Crystals with the bcc structure: density and lattice parameter a

In this exercise we work with 16 crystals with the bcc structure, whose density and lattice parameter a were computed at the RPBE level in VASP 6.6.1.

| crystal | density (g/cm³) | a (Å) |
|---|---|---|
| Pt | 20.2 | 3.18 |
| Ru | 11.6 | 3.07 |
| Rh | 11.6 | 3.09 |
| Pd | 11.1 | 3.16 |
| Hg | 11.0 | 3.93 |
| Bi | 10.7 | 4.02 |
| Ag | 9.5 | 3.35 |
| Lu | 9.3 | 3.96 |
| Cu | 8.4 | 2.92 |
| Sn | 6.9 | 3.85 |
| Zn | 6.7 | 3.19 |
| As | 6.4 | 3.39 |
| Ge | 6.1 | 3.41 |
| Ba | 3.3 | 5.17 |
| C | 2.9 | 2.39 |
| B | 2.9 | 2.32 |

If the crystals are sorted by lattice parameter a, the density column does not follow in any clear way. Both Pt and Zn have close values of lattice parameter a (3.18 Å and 3.19 Å), yet Pt has a density of 20.2 g/cm³ and Zn one of 6.7 g/cm³. The lattice parameter a ranges from 2.32 Å for B up to 5.17 Å for Ba.